## Calculated band gaps of crystals that contain oxygen

We calculated the band gaps of 10 crystals that contain oxygen with MS2 in VASP, and the table summarizes the results. Before these calculations, the structures were relaxed with a different method, r2SCAN. No calculation was needed for the mean atomic mass, since it follows from the formula.

```
crystal    structure  mean atomic mass (u)  band gap (eV)
HfO2            Pbca                  70.2            4.2
LuTaO4            Pc                  70.0            3.8
Na2TeO3          P-3                  36.9            3.4
KSn2BiO6      P4/mmm                  58.1            2.1
CaCo2O4         Pnma                  31.7            1.8
IrRu2MoO8         Pm                  51.5            0.0
Co2NiO4       spinel                  34.4            0.0
Ti2O3           R-3c                  28.7            0.0
Ca2ScVO6      P4/mmm                  27.2            0.0
ScNb2VO8        C222                  34.1            0.0
```

Crystals with a larger band gap mostly have a higher mean atomic mass as well, though this is a tendency and not a strict rule. Compare CaCo2O4 with IrRu2MoO8. Although CaCo2O4 has the larger band gap (1.8 eV versus 0.0 eV), its mean atomic mass of 31.7 u is lower than the 51.5 u of IrRu2MoO8.